### Computed bulk modulus, volume per atom, longitudinal speed of sound and transverse speed of sound of selected crystals that contain niobium

The table lists the bulk modulus, volume per atom, longitudinal speed of sound and transverse speed of sound of 11 crystals that contain niobium. All values were calculated with SevenNet-l3i5 in SevenNet.

```
crystal            bulk modulus (GPa)  volume per atom (Å³)  longitudinal speed of sound (km/s)  transverse speed of sound (km/s)
Li2NbVO6 (P4/m)                   142                10.894                                 8.1                               4.7
TaNbC2 (Pmma)                     309                11.346                                 6.8                               3.7
NbW2C3 (Cm)                       301                10.808                                 6.4                               3.6
TaNb2P2C (Cm)                     225                14.706                                 6.5                               3.4
Nb8C5 (R-3m)                      188                13.627                                 6.3                               3.4
TaNb3N4 (P2_1/m)                  280                11.117                                 6.5                               3.2
NaNb2BiO6 (Fm-3m)                 167                13.336                                 6.1                               2.9
TaNbAg2O6 (R-3)                   167                12.565                                 5.7                               2.8
TiNbAl2Ru4 (R-3m)                 203                14.568                                 5.8                               2.7
ZrHf2NbO8 (Amm2)                  167                11.392                                 5.3                               2.3
Ta2Nb3P5 (C2/m)                   145                16.314                                 4.8                               2.0
```

In most pairs of crystals, the one with the higher transverse speed of sound also has the higher longitudinal speed of sound. An exception appears with NbW2C3 and TaNb2P2C. With 3.6 km/s, NbW2C3 has the higher transverse speed of sound, while TaNb2P2C has 3.4 km/s. The longitudinal speed of sound of NbW2C3, 6.4 km/s, is lower than the 6.5 km/s of TaNb2P2C. The transverse speed of sound ranges from 2.0 km/s for Ta2Nb3P5 to 4.7 km/s for Li2NbVO6.